For 13 crystals that contain potassium, the band gaps were calculated in GPAW 26.7.0 at the revPBE+D3(BJ) level and are listed below. Relaxation of the crystal structures had been carried out with PBE beforehand. No calculation is behind the mean atomic mass. It is fixed by the formula.

| crystal | mean atomic mass (u) | band gap (eV) |
|---|---|---|
| KHgBr3 (R3c) | 96 | 0.536 |
| KGaBr3 (R3c) | 70 | 0.000 |
| CsKSn2I6 (P4/mmm) | 117 | 0.516 |
| KAgBr3 (R3c) | 77 | 0.000 |
| KLiBr3 (R-3c) | 57 | 0.000 |
| KHgCl3 (cubic perovskite) | 69 | 0.000 |
| KPbCl3 (cubic perovskite) | 71 | 2.193 |
| KNaBr3 (R-3c) | 60 | 0.000 |
| KCdCl3 (cubic perovskite) | 52 | 1.875 |
| KCuCl3 (cubic perovskite) | 42 | 0.000 |
| KSnI3 (cubic perovskite) | 108 | 0.486 |
| KLi6BiO6 (R-3m) | 28 | 1.632 |
| K2SeO (P-6m2) | 43 | 0.503 |

No clear relation between band gap and mean atomic mass shows up in this table. The 5 crystals that contain bromine have a mean band gap of 0.107 eV. The others average 0.901 eV.